**The refractive index, mean nearest-neighbour distance and effective electron mass of crystals that contain caesium**

Using VASP 6.6.1 and PBEsol, we calculated the refractive index, mean nearest-neighbour distance and effective electron mass for 11 crystals that contain caesium, and the table shows the results.

| crystal | structure | long-wavelength refractive index | mean nearest-neighbour distance (Å) | electron mass (mₑ) |
|---|---|---|---|---|
| Cs2GeF6 | Fm-3m | 1.5 | 2.1242 | 0.6 |
| CsKSnF6 | P3m1 | 1.5 | 2.1997 | 0.7 |
| CsClO3 | Pnma | 1.5 | 1.8229 | 2.3 |
| Cs2BrCl | P-3m1 | 1.6 | 3.5154 | 0.4 |
| CsI | rock salt | 1.7 | 3.8231 | 0.3 |
| CsLi3Br4 | Pm-3m | 1.7 | 3.1436 | 0.4 |
| CsRbLiInCl6 | F-43m | 1.8 | 2.7368 | 0.5 |
| CsKS | P4/nmm | 1.9 | 3.2036 | 0.3 |
| CsCu2Br3 | Cmcm | 2.0 | 2.6170 | 0.3 |
| Cs2S3 | Cmc2_1 | 2.0 | 2.6029 | 0.7 |
| Cs2CdPbBr6 | P4/mmm | 2.1 | 3.0028 | 0.3 |

Of all the crystals here, CsI has the largest mean nearest-neighbour distance (3.8231 Å) and CsClO3 the smallest (1.8229 Å). Look down the table and a trend appears: crystals whose mean nearest-neighbour distance is larger usually have an effective electron mass that is smaller. The trend does not hold for Cs2BrCl and CsCu2Br3. With 3.5154 Å against 2.6170 Å, Cs2BrCl is the one whose mean nearest-neighbour distance is larger, but its effective electron mass is larger (0.4 mₑ against 0.3 mₑ).